## Table of densities of states near the Fermi level: crystals of space group Immm

Below are densities of states near the Fermi level for 9 crystals of space group Immm. The values come from LDA calculations run in CP2K 2026.2. The crystal structures were relaxed beforehand with PBE. The mean atomic mass is not a calculated result. It follows from the formula.

| crystal | mean atomic mass (u) | DOS within 0.2 eV of the Fermi level (states/eV per atom) |
|---|---|---|
| Cr3B4 | 28 | 0.672 |
| Ti5CN4 | 31 | 0.379 |
| TiAl4 | 31 | 0.671 |
| CrMoB4 | 32 | 0.684 |
| ZrTi2N3 | 38 | 0.416 |
| CoNi2Si6 | 38 | 0.165 |
| Co2NiSi6 | 38 | 0.250 |
| Al2Cu | 39 | 0.350 |
| VNi2 | 56 | 0.898 |

Sorting by density of states near the Fermi level does not bring out any clear order in mean atomic mass. VNi2 has the highest density of states near the Fermi level in the table, 0.898 states/eV per atom. CoNi2Si6 has the lowest, 0.165 states/eV per atom.